This table gives calculated degree of spin polarisation near the Fermi level, maximum atomic spin moment and density of states near the Fermi level for 13 crystals that contain iron. The calculations used LDA and were run in FLEUR. Relaxation of the structures was done separately, with PBEsol. The mean atomic mass comes straight from the formula, not from the calculations. Keep in mind that some of these crystals have only been described on paper. The calculations do not tell us whether all of them can be made.

```
crystal             mean atomic mass (u)  degree of spin polarisation (%)  max. spin moment of an atom (μB)  DOS within 0.2 eV of the Fermi level (states/eV per atom)
FeB (Pnma)                            33                             76.8                              1.11                                                       0.83
Fe4Co3Pt (Im-3m)                      74                             73.4                              2.67                                                       1.23
Fe5Co3Pd2 (P4/mmm)                    67                             62.5                              2.82                                                       0.94
FePd3 (Cmmm)                          94                             57.0                              3.06                                                       1.05
AlFe3Ge (Pm-3m)                       53                             54.0                              1.81                                                       1.14
FeCo3Cu3W (P-4m2)                     76                             46.4                              2.67                                                       0.96
Fe3ReN (Pm-3m)                        74                             42.6                              0.95                                                       1.57
Fe2Ni2O (Cmmm)                        49                             39.1                              2.74                                                       0.86
Sr2MnFeO6 (P4/mmm)                    38                             35.1                              2.54                                                       0.38
FeCo3Si4 (R3)                         43                             14.1                              0.14                                                       0.74
MnFeCo3Pt3 (P4mm)                    109                             13.7                              2.79                                                       1.29
MnFeNiPt (P4mm)                       91                              9.6                              3.03                                                       1.19
MnFePd3Pt3 (P2/m)                    127                              4.2                              3.62                                                       0.84
```

The largest maximum atomic spin moment belongs to MnFePd3Pt3 (3.62 μB), the smallest maximum atomic spin moment to FeCo3Si4 (0.14 μB). There is a clear tendency here. Where the mean atomic mass is higher, the maximum atomic spin moment is usually larger too. Fe3ReN and Fe2Ni2O run the other way. The mean atomic mass of Fe3ReN, at 74 u, is higher than the 49 u of Fe2Ni2O, yet the maximum atomic spin moment of Fe3ReN is smaller, at 0.95 μB against 2.74 μB. In the table, 3 crystals contain palladium. Their mean maximum atomic spin moment is 3.17 μB, compared with 2.04 μB for the rest.